Here we look at 9 crystals of three elements. Their elastic constant C11 and maximum zone-centre phonon frequency without LO shift, as listed below, are results of calculations with PET-OMat-S, performed in UPET 0.3.1. The column of mean atomic masses requires no calculation of this kind, since it is determined by the formula alone.

| crystal | C11 (GPa) | mean atomic mass (u) | max. phonon at Γ, no LO shift (cm⁻¹) |
|---|---|---|---|
| Hf5C2N3 (I4/mmm) | 448.9 | 95.85 | 603.94 |
| LiRuP (P-62m) | 297.1 | 46.33 | 495.57 |
| Mg5TeS4 (I-4m2) | 78.7 | 37.74 | 379.15 |
| Cr3Fe3Ge2 (P-6m2) | 222.1 | 58.60 | 299.58 |
| MnCo8Ni (P3m1) | 281.5 | 58.51 | 275.45 |
| BaSnS3 (R3m) | 3.5 | 70.44 | 248.61 |
| KNaGe7 (P3m1) | 54.6 | 63.39 | 178.54 |
| Sn5Te4S (I4/mmm) | 62.5 | 113.60 | 168.93 |
| Rb6AsP (P-6m2) | 16.0 | 77.34 | 129.20 |

- There is a general tendency for the elastic constant C11 to be higher where the maximum zone-centre phonon frequency without LO shift is higher.
- Not every crystal fits this picture. For Mg5TeS4 the maximum zone-centre phonon frequency without LO shift is 379.15 cm⁻¹, which is higher than the 275.45 cm⁻¹ of MnCo8Ni, but for MnCo8Ni the elastic constant C11 is 281.5 GPa, and that of Mg5TeS4, 78.7 GPa, is lower.
- BaSnS3 and Sn5Te4S likewise do not follow the pattern. Of the two, BaSnS3 has the higher maximum zone-centre phonon frequency without LO shift (248.61 cm⁻¹, compared with 168.93 cm⁻¹ for Sn5Te4S). Its elastic constant C11, however, is lower, with 3.5 GPa for BaSnS3 and 62.5 GPa for Sn5Te4S.
- If we separate the 3 crystals that contain sulfur from the rest, we find an average elastic constant C11 of 48.2 GPa for this group and 220.0 GPa for the remaining crystals.
- The elastic constant C11 ranges from 3.5 GPa for BaSnS3 to 448.9 GPa for Hf5C2N3.